Calculated elastic constant C13 and transverse speed of sound for crystals of space group P-6m2

The following table covers 14 crystals of space group P-6m2 and gives their elastic constant C13 and transverse speed of sound as calculated with PBE in CP2K.

```
crystal    C13 (GPa)  transverse speed of sound (km/s)
LaScO3            42                              2.82
Y2Te2O            19                              1.97
LuGaIn2O6         93                              2.77
ZnSiN2           136                              3.47
Y4As2Se3          24                              2.09
HfMoN2           152                              3.99
WN2              186                              4.37
ZrHfN2           117                              3.82
Y2Te2Se           11                              1.68
Y2Te2S            13                              1.88
PtRu5            177                              3.37
HfNbN2            99                              3.96
Ge3Pb             22                              2.00
KSn2AsBr2         18                              1.68
```

A higher elastic constant C13 usually goes with a higher transverse speed of sound in this set. The trend fails for PtRu5 against HfNbN2: PtRu5 leads in elastic constant C13 (177 GPa against 99 GPa), but its transverse speed of sound is lower (3.37 km/s against 3.96 km/s). At 186 GPa, the elastic constant C13 of WN2 is the highest in the set. Y2Te2Se has the lowest, 11 GPa. The 5 crystals that contain nitrogen have a mean elastic constant C13 of 138 GPa, the others 47 GPa.